Crystals that contain magnesium: band gaps

This table contains 9 crystals that contain magnesium with their band gaps, calculated with SCAN in VASP 6.6.1. Crystal structures were relaxed with HSE06 before these calculations. Mean atomic masses are obtained from the formulas and are independent of the calculations.

| crystal | band gap (eV) | mean atomic mass (u) |
|---|---|---|
| MgAg2SnTe4 (Ama2) | 0.187 | 109 |
| MgAg2SnTe4 (I-4) | 0.510 | 109 |
| La2MgSiO6 (R-3) | 4.604 | 43 |
| MgAg2SnTe4 (I-42m) | 0.254 | 109 |
| Mg2C (antifluorite) | 1.042 | 20 |
| MgCdSe2 (Cm) | 1.962 | 74 |
| MgAg2SnTe4 (Aem2) | 0.192 | 109 |
| Mg2PN3 (Cmc2_1) | 4.314 | 20 |
| Mg2GeO4 (I-42d) | 3.944 | 26 |

In most cases, the higher the mean atomic mass, the smaller the band gap. La2MgSiO6 and Mg2C do not follow this tendency. The mean atomic mass of La2MgSiO6 is higher (43 u vs. 20 u), yet its band gap is larger than that of Mg2C (4.604 eV vs. 1.042 eV). Whether each crystal can be synthesised is not determined by calculations of this kind, and some of them are hypothetical.